The density of states near the Fermi level and maximum atomic spin moment shown in the table for 10 crystals that contain arsenic are not measured but computed, using r2SCAN as implemented in the unnamed plane-wave code. It should be kept in mind that the geometries come from a prior relaxation with PBE.

| crystal | DOS within 0.2 eV of the Fermi level (states/eV per atom) | max. spin moment of an atom (μB) |
|---|---|---|
| GdYAs2 (R-3m) | 0.073 | 7.0 |
| GdCuAs2 (P4/nmm) | 0.221 | 7.0 |
| CrCuAs (P-62m) | 0.262 | 3.7 |
| MnAs (NiAs type) | 0.450 | 3.5 |
| Mn2AlAs (P2_1) | 0.506 | 2.6 |
| Ca3TiAs2C (P-6m2) | 0.506 | 0.6 |
| CrCoAs (P-62m) | 0.519 | 3.1 |
| FeReAs (P-62m) | 0.555 | 1.3 |
| AlFe6AsN2 (I-42m) | 0.619 | 2.0 |
| CrFeAs (P-62m) | 0.911 | 2.9 |

Among the crystals in the table, 3 contain iron. Their mean maximum atomic spin moment is 2.1 μB, whereas the mean for the others is 3.9 μB. Crystals with a higher density of states near the Fermi level tend to have a smaller maximum atomic spin moment, although this is a tendency rather than a strict rule. CrFeAs and Ca3TiAs2C run against this tendency. CrFeAs has the higher density of states near the Fermi level (0.911 states/eV per atom against 0.506 states/eV per atom), while its maximum atomic spin moment of 2.9 μB is larger than the 0.6 μB of Ca3TiAs2C.